For 12 crystals of space group P2/m, the formation energy, volume per atom and density given here were computed with PBEsol, using VASP 6.6.1. The mean atomic mass needs no calculation of this kind, since it is fixed by the formula of each crystal.

```
crystal      mean atomic mass (u)  formation energy (eV/atom)  volume per atom (Å³)  density (g/cm³)
VPtTe4                      126.1                      −0.287                  24.9              8.4
InAgAu2Sn4                  136.4                      −0.086                  23.9              9.5
Si5Sn                        43.2                       0.080                  22.0              3.3
Mg2ZnCd3Se6                  77.1                      −0.694                  21.4              6.0
Al6Cu2Rh                     43.5                      −0.259                  16.2              4.5
ZrVMo2                       83.5                       0.066                  16.0              8.7
Al3Ni2Ag                     51.0                      −0.379                  13.3              6.4
Co2CuPt                      94.1                       0.062                  12.0             13.0
Cu2PdPtO4                    61.6                      −0.518                  10.9              9.4
Ti6TaWC8                     46.8                      −0.806                  10.1              7.7
Na3Co3GeO8                   29.8                      −1.523                  10.0              4.9
SiGe3O8                      31.2                      −2.030                   9.0              5.7
```

Crystals with a larger volume per atom tend to have a higher formation energy as well, though the trend is not strict. Among the crystals that break the pattern are VPtTe4 and ZrVMo2, where a larger volume per atom for VPtTe4 (24.9 Å³ against 16.0 Å³) goes with a lower formation energy (−0.287 eV/atom against 0.066 eV/atom). Mg2ZnCd3Se6 and Co2CuPt likewise run against the tendency, since Mg2ZnCd3Se6 combines the larger volume per atom of the two, 21.4 Å³ versus 12.0 Å³, with a formation energy of −0.694 eV/atom that is lower than the 0.062 eV/atom found for Co2CuPt. Averaged over the 3 crystals that contain oxygen, the volume per atom is 10.0 Å³, against 17.8 Å³ for the rest. Of the crystals in the table, VPtTe4 has the largest volume per atom, at 24.9 Å³, and SiGe3O8 has the smallest, at 9.0 Å³.